### Films that contain sulfur: calculated density of states near the Fermi level and surface energy

We calculated the density of states near the Fermi level and surface energy of 18 films that contain sulfur with r2SCAN in GPAW. The results are collected in the table below.

| crystal | crystal structure | film | DOS within 0.2 eV of the Fermi level (states/eV per atom) | surface energy (J/m²) |
|---|---|---|---|---|
| YTi2S4I(101) | P4/mmm | 12.4 Å | 0.54 | 0.26 |
| CuS2(001) | Pa-3 | 5.7 Å | 0.83 | 0.32 |
| TlNi2S2(101) | I4/mmm | 10.7 Å | 0.93 | 0.42 |
| ReMoTe2S2(110) | Imm2 | 15.0 Å | 0.31 | 0.45 |
| CuAsS(010) | Pnma | 7.5 Å | 0.29 | 0.48 |
| NiSbS(001) | P2_13 | 11.7 Å | 0.42 | 0.50 |
| NaCu4S4(11-20) | P-3m1 | 7.5 Å | 0.34 | 0.51 |
| NiS(10-10) | NiAs type | 11.8 Å | 0.65 | 0.54 |
| YS(001) | rock salt | 5.5 Å | 0.34 | 0.61 |
| Cd2SeS(100) | P4/nmm | 6.0 Å | 0.18 | 0.78 |
| NbS(10-10) | NiAs type | 16.9 Å | 0.61 | 0.83 |
| V3S4(0001) | P6_3/m | 8.0 Å | 0.86 | 0.99 |
| TiMo2S4(010) | C2/m | 6.3 Å | 0.80 | 1.04 |
| ScS(110) | rock salt | 7.3 Å | 0.56 | 1.12 |
| Ni3S2(0001) | R32 | 4.7 Å | 1.15 | 1.42 |
| Pd4S(100) | P-42_1c | 10.2 Å | 0.78 | 1.44 |
| Nb2CS(11-20) | P6_3/mmc | 8.2 Å | 0.48 | 2.06 |
| Zr2CS(11-20) | P6_3/mmc | 8.5 Å | 0.48 | 2.35 |

The surface energy does not follow the density of states near the Fermi level in any clear way for these crystals. For the 4 crystals that contain nickel, the mean density of states near the Fermi level is 0.79 states/eV per atom, compared with 0.53 states/eV per atom for the others. The density of states near the Fermi level is highest for Ni3S2(0001), at 1.15 states/eV per atom, and lowest for Cd2SeS(100), at 0.18 states/eV per atom.